We calculated the formation energy, band gap and density of 6 crystals of space group Pca2_1 that contain sulfur with PBEsol, using VASP, and collect the values below. PBEsol usually gives band gaps smaller than those measured.

\begin{tabular}{lrrr}
\hline
crystal & formation energy (eV/atom) & band gap (eV) & density (g/cm³) \\
\hline
PdTeS & -0.2855 & 0.000 & 6.9 \\
PdSeS & -0.2968 & 0.000 & 6.1 \\
PdPtS4 & -0.2278 & 0.000 & 7.2 \\
ZrS2 & -1.5299 & 0.825 & 4.4 \\
IrSbS & -0.5425 & 0.892 & 10.5 \\
HfS2 & -1.5107 & 0.989 & 7.1 \\
\hline
\end{tabular}

- In most pairs of crystals, the one with the higher formation energy has the smaller band gap.
- IrSbS and ZrS2 go against this tendency. IrSbS has the higher formation energy (-0.5425 eV/atom against -1.5299 eV/atom), yet its band gap, 0.892 eV, is larger than that of ZrS2, 0.825 eV.
- PdPtS4 reaches the highest formation energy in the table (-0.2278 eV/atom), while ZrS2 has the lowest (-1.5299 eV/atom).
- Among the 3 crystals that contain palladium, the formation energy averages -0.2700 eV/atom. Outside this group the average is -1.1944 eV/atom.